**Computed values: surface energy, ionisation energy, electron affinity and band gap of films with (001) faces**

In this example, GPAW and PBE were used to calculate the surface energy, ionisation energy, electron affinity and band gap for 11 films with (001) faces, and the results are collected in the table below.

| crystal | crystal structure | film | surface energy (J/m²) | ionisation energy (eV) | electron affinity (eV) | band gap (eV) |
|---|---|---|---|---|---|---|
| SrO(001) | rock salt | 15.6 Å | 0.508 | 3.6 | 1.1 | 2.452 |
| GaSb(001) | Pa-3 | 7.5 Å | 0.309 | 4.4 | 4.0 | 0.376 |
| AlN(001) | rock salt | 10.1 Å | 1.326 | 4.8 | 1.5 | 3.289 |
| ZrSO(001) | P2_13 | 8.6 Å | 1.253 | 5.0 | 3.0 | 2.039 |
| CsGaS2(001) | C2/c | 8.3 Å | 0.364 | 5.2 | 2.7 | 2.586 |
| TiO2(001) | rutile | 7.4 Å | 1.578 | 5.7 | 4.1 | 1.539 |
| SnS2(001) | Fd-3m | 10.5 Å | 0.296 | 6.0 | 5.1 | 0.898 |
| BaWO4(001) | I4_1/a | 6.5 Å | 0.329 | 6.8 | 2.3 | 4.556 |
| NaVO3(001) | C2/c | 11.2 Å | 0.413 | 6.9 | 4.0 | 2.915 |
| YVO4(001) | I4_1/a | 5.7 Å | 0.580 | 7.3 | 4.3 | 3.058 |
| GeO2(001) | C2/m | 6.4 Å | 0.292 | 7.5 | 5.8 | 1.743 |

- As a general pattern, the ionisation energy tends to be higher where the electron affinity is larger. Some crystals may not follow it.
- Looking closely, GaSb(001) and BaWO4(001) do not fit the pattern. The electron affinity is 4.0 eV for GaSb(001) and 2.3 eV for BaWO4(001), while the ionisation energy is 4.4 eV for GaSb(001) and 6.8 eV for BaWO4(001), so the ionisation energy of GaSb(001) is lower.
- The largest electron affinity belongs to GeO2(001), at 5.8 eV. At the other end sits SrO(001), whose electron affinity of 1.1 eV is the smallest in the table.